Minimum optical phonon frequency and Young's modulus across crystals that contain aluminium

What we had here were 19 crystals that contain aluminium, and for each of them we calculated the minimum optical phonon frequency and Young's modulus with PET-OMat-S, using UPET 0.3.1.

| crystal | structure | min. optical phonon at Γ (cm⁻¹) | Young's modulus (GPa) |
|---|---|---|---|
| Eu2AlHg | Heusler | 62.3 | 50.7 |
| Mg2AlCuS4 | I-42m | 90.8 | 68.4 |
| Al4CdPt | R-3m | 57.4 | 71.0 |
| AlGaSe3 | C2/m | -64.0 | 74.8 |
| AlGa2SbAs2 | Cm | 64.2 | 87.0 |
| Ti3Al2Ni3 | Pm | 69.0 | 90.6 |
| AlGaInP3 | Pmm2 | 53.7 | 103.0 |
| Al4GaP5 | I-4 | 134.8 | 120.2 |
| Zr3TiZnAl3 | Pm | 71.1 | 122.7 |
| Al2InAsN2 | Imm2 | 80.1 | 124.7 |
| Sc3Al3Ga2Ru | P-62m | 136.8 | 140.9 |
| Al3CoPt4 | P3m1 | 37.2 | 142.0 |
| TiTaAl4 | Amm2 | 161.1 | 175.8 |
| Al3Cu3Ru4 | C2/m | 40.0 | 183.1 |
| AlCo4Mo | F-43m | -92.0 | 224.0 |
| Hf5Al2C3 | R-3m | 44.4 | 258.2 |
| Sc3AlGaN5 | Cm | 73.1 | 269.9 |
| ZrAlC2 | P4/mmm | 184.4 | 271.0 |
| YSc2AlN4 | C2/m | -70.7 | 297.6 |

We looked for a link between minimum optical phonon frequency and Young's modulus and, for these crystals, did not find a clear one.

A negative entry in the phonon table was our way of marking an imaginary frequency. We took any such entry to mean the structure was not stable in this form.